## Crystals of space group P4/mmm: c-axis Drude plasma energy and c-axis product of resistivity and mean free path

For 7 crystals of space group P4/mmm, the c-axis Drude plasma energy and c-axis product of resistivity and mean free path were calculated with LDA in FLEUR, and the results are collected in the table. The geometries come from an earlier relaxation with PBE. The mean atomic mass requires no calculation beyond the formula, so it is not a computed result.

| crystal | c-axis Drude plasma energy (eV) | c-axis product of resistivity and mean free path (×10⁻¹⁶ Ω m²) | mean atomic mass (u) |
|---|---|---|---|
| AgPd | 6.14 | 12.38 | 107.15 |
| CuAu | 8.12 | 9.13 | 130.26 |
| NiCu | 5.11 | 9.10 | 61.12 |
| SnPb | 8.40 | 9.05 | 162.95 |
| AlAg | 8.51 | 8.59 | 67.43 |
| InSn | 9.52 | 7.53 | 116.76 |
| RhIr | 9.50 | 3.88 | 147.56 |

There is a tendency for the c-axis product of resistivity and mean free path to be smaller where the c-axis Drude plasma energy is higher. One counterexample is AgPd, whose c-axis Drude plasma energy of 6.14 eV is higher than that of NiCu (5.11 eV), although its c-axis product of resistivity and mean free path, 12.38 ×10⁻¹⁶ Ω m², is larger than the 9.10 ×10⁻¹⁶ Ω m² of NiCu. With 9.52 eV and 9.50 eV, InSn and RhIr are nearly matched in c-axis Drude plasma energy. In c-axis product of resistivity and mean free path, however, they differ clearly: 7.53 ×10⁻¹⁶ Ω m² for InSn and 3.88 ×10⁻¹⁶ Ω m² for RhIr. Among these crystals, the c-axis product of resistivity and mean free path is largest for AgPd and smallest for RhIr, at 12.38 ×10⁻¹⁶ Ω m² and 3.88 ×10⁻¹⁶ Ω m² respectively.